### Comparing effective electron mass and band gap in crystals of three elements

We calculated the effective electron mass and band gap of 8 crystals of three elements with r2SCAN+D3(BJ)-ATM, using the unnamed code. The results are shown in the table below. These calculations did not relax the structures themselves. The structures had already been relaxed with PBE. The mean atomic mass is not a result of the calculations. It follows directly from the chemical formula.

| crystal | structure | mean atomic mass (u) | electron mass (mₑ) | band gap (eV) |
|---|---|---|---|---|
| ZrSn2N4 | Pm | 54.95 | 0.24 | 1.01 |
| ZrHf2N4 | Pm | 72.03 | 0.76 | 2.57 |
| Cs6InAs3 | P2_1/m | 113.70 | 0.25 | 0.90 |
| K6InAs3 | P2_1/m | 57.42 | 0.18 | 0.67 |
| Si3Ge3N8 | Cc | 29.59 | 0.37 | 3.59 |
| Mg6ZnSe7 | R-3m | 54.57 | 0.35 | 1.54 |
| Mg6ZnS7 | R-3m | 31.12 | 0.44 | 2.40 |
| Al2SbAs | P-4m2 | 62.66 | 0.16 | 1.06 |

Of all the crystals in the table, Si3Ge3N8 has the largest band gap, at 3.59 eV, and K6InAs3 has the smallest band gap, at 0.67 eV. Comparing any two crystals in the table, the one with the larger band gap will usually have the larger effective electron mass too. This is a general pattern rather than a rule without exceptions. One exception is given by Al2SbAs and Cs6InAs3, with values of band gap of 1.06 eV and 0.90 eV and values of effective electron mass of 0.16 mₑ and 0.25 mₑ. Here the crystal with the larger band gap, Al2SbAs, has the smaller effective electron mass. If we pick out the 3 crystals that contain arsenic, their mean band gap comes to 0.88 eV. The others have a mean band gap of 2.22 eV.